The table lists band gaps for 11 crystals of space group Cm, calculated with HSE06 in VASP. Relaxation was done separately, with PBE+D3(BJ), ahead of these calculations. The atomic mass column is taken from the formula and was not calculated.

```
crystal,band gap (eV),mean atomic mass (u)
W3MoS8,1.46,75.3
Sn2Te3Se,0.00,116.5
In4Te2SeS,0.74,103.2
VInN2Cl2,2.73,44.1
In6TeSe3S2,1.21,93.1
W3Se2S4,1.35,93.1
Sb4TeSe3S2,0.40,91.6
Cd2SbPTe6,0.00,114.3
BiSbTe2Se,0.23,133.0
WMoSe3S,1.27,91.5
Sn4Se3S5,1.57,72.7
```

In most cases a larger band gap comes with a lower mean atomic mass. The comparison between In6TeSe3S2 and Sb4TeSe3S2 breaks the pattern. The band gap is 1.21 eV for In6TeSe3S2 and 0.40 eV for Sb4TeSe3S2, but the mean atomic mass of In6TeSe3S2, 93.1 u, is higher than the 91.6 u found for Sb4TeSe3S2. The mean band gap is 0.43 eV among the 6 crystals that contain tellurium and 1.68 eV among the rest.